## A table of crystals that contain aluminium and their effective electron mass and minimum direct gap

GPAW 26.7.0 was used to compute the effective electron mass and minimum direct gap of 11 crystals that contain aluminium with revPBE. The table collects the results. The atom positions and cell shapes come from an earlier relaxation with PBE.

```
crystal     structure  electron mass (mₑ)  minimum direct gap (eV)
AlInN2O8           C2                0.67                     3.35
SrHfAl2O6         R32                0.64                     3.75
AlF3             R-3c                0.55                     7.80
ZnAl2O4        spinel                0.34                     3.90
Al4As3P          Pmm2                0.30                     1.52
SrAl2SnO6         R32                0.26                     0.75
Al3GaB2As6         Cm                0.22                     0.43
AlIn3O6            R3                0.20                     1.75
Al4SbAs2P       P-42m                0.18                     0.68
YAlIn2N4           Cm                0.15                     1.01
AlGaInP3         P3m1                0.12                     1.12
```

Sort the crystals by effective electron mass, and the minimum direct gap mostly climbs along with it. Al3GaB2As6 and AlGaInP3 go against the trend. The effective electron mass is 0.22 mₑ for Al3GaB2As6 and 0.12 mₑ for AlGaInP3. But the minimum direct gap is 0.43 eV for Al3GaB2As6 and 1.12 eV for AlGaInP3, so it is smaller for Al3GaB2As6. The same happens with AlInN2O8 and AlF3. Of the two, AlInN2O8 has the larger effective electron mass (0.67 mₑ against 0.55 mₑ). Its minimum direct gap, though, is smaller: 3.35 eV against 7.80 eV. The 3 crystals that contain phosphorus have a mean effective electron mass of 0.20 mₑ. The others average 0.38 mₑ. At the top for effective electron mass stands AlInN2O8, with 0.67 mₑ. At the bottom stands AlGaInP3, with 0.12 mₑ.